The following table collects net spin moment per atom and layer spacing for 8 sheets that contain tellurium. These are calculated values, obtained with PBE+D3(BJ) using VASP 6.6.1.

```
crystal	form	net moment per atom (μB)	layer spacing (Å)
FeTe	4 layers	0.999	6.331
MnBi2Te4	turned 180°, Te over Bi	0.714	13.679
Fe2TeSe	2 layers	0.933	6.329
ZrHfVTe6	2 layers	0.174	6.595
Ce2TeI2	parallel, I over I	0.468	11.720
LaCeTeI2	2 layers	0.245	10.955
Cr2SiGeTe6	2 layers	0.600	6.683
VTe2	3 layers	0.220	6.468
```

The layer spacing ranges from 6.329 Å for Fe2TeSe to 13.679 Å for MnBi2Te4. If we compare the layer spacing with the net spin moment per atom, no clear pattern appears in this set of crystals. ZrHfVTe6 and Cr2SiGeTe6 have nearly the same layer spacing (6.595 Å and 6.683 Å), but clearly different net spin moments per atom: 0.174 μB and 0.600 μB.